The following table holds 10 crystals that contain iridium together with their mean nearest-neighbour distance and maximum zone-centre phonon frequency without LO shift, all calculated by me with MACE-MPA-0 in MACE 0.3.16.

| crystal | mean nearest-neighbour distance (Å) | max. phonon at Γ, no LO shift (cm⁻¹) |
|---|---|---|
| PdIr3SiGe3 (Pm) | 2.46 | 362.5 |
| TiIrO4 (P2_1/c) | 2.01 | 595.6 |
| CsIrS2 (R-3m) | 2.64 | 327.3 |
| FeIr2Sn3 (Cmmm) | 2.70 | 228.3 |
| TaCuIr3W (R3m) | 2.58 | 348.5 |
| Co2NiIrGe4 (Pm) | 2.39 | 255.3 |
| TiAlRhIr (P4mm) | 2.62 | 341.0 |
| Hf2NiIr (P4/mmm) | 2.79 | 151.1 |
| TiNb3Ir8 (P-4m2) | 2.72 | 266.8 |
| Hf2CoIr3Si4 (C222) | 2.45 | 509.1 |

In most cases, the crystal with the higher maximum zone-centre phonon frequency without LO shift has the smaller mean nearest-neighbour distance. The tendency does not hold for TaCuIr3W and Co2NiIrGe4: although the maximum zone-centre phonon frequency without LO shift of TaCuIr3W (348.5 cm⁻¹) is higher than that of Co2NiIrGe4 (255.3 cm⁻¹), the mean nearest-neighbour distance of TaCuIr3W (2.58 Å) is larger than that of Co2NiIrGe4 (2.39 Å). The mean nearest-neighbour distance is largest for Hf2NiIr, with 2.79 Å, and smallest for TiIrO4, with 2.01 Å.